# Mean nearest-neighbour distance, lattice parameter c and band gap across crystals of space group P4/nmm that contain chlorine

All values in the following table come from SCAN calculations in VASP and give the mean nearest-neighbour distance, lattice parameter c and band gap of 7 crystals of space group P4/nmm that contain chlorine.

```
crystal  mean nearest-neighbour distance (Å)   c (Å)  band gap (eV)
BaClF                                  2.831  7.2071          5.945
CaClF                                  2.547  6.8288          6.302
YClO                                   2.513  6.6376          5.573
PbClF                                  2.711  7.2406          3.761
SrClF                                  2.691  6.9604          6.494
LaTeCl                                 3.119  8.3017          0.987
LaClO                                  2.643  6.9260          4.645
```

Looking at the mean nearest-neighbour distance, the values span from 2.513 Å for YClO to 3.119 Å for LaTeCl. The mean nearest-neighbour distance and the lattice parameter c broadly move together here, with a larger mean nearest-neighbour distance typically paired with a larger lattice parameter c. BaClF and PbClF break the pattern: BaClF has the larger mean nearest-neighbour distance of the two (2.831 Å versus 2.711 Å), and still its lattice parameter c (7.2071 Å) is smaller than that of PbClF (7.2406 Å). A clean trend appears in the series CaClF 2.547 Å, SrClF 2.691 Å, BaClF 2.831 Å: as one element is exchanged for the next one down its group, the mean nearest-neighbour distance goes up at each step.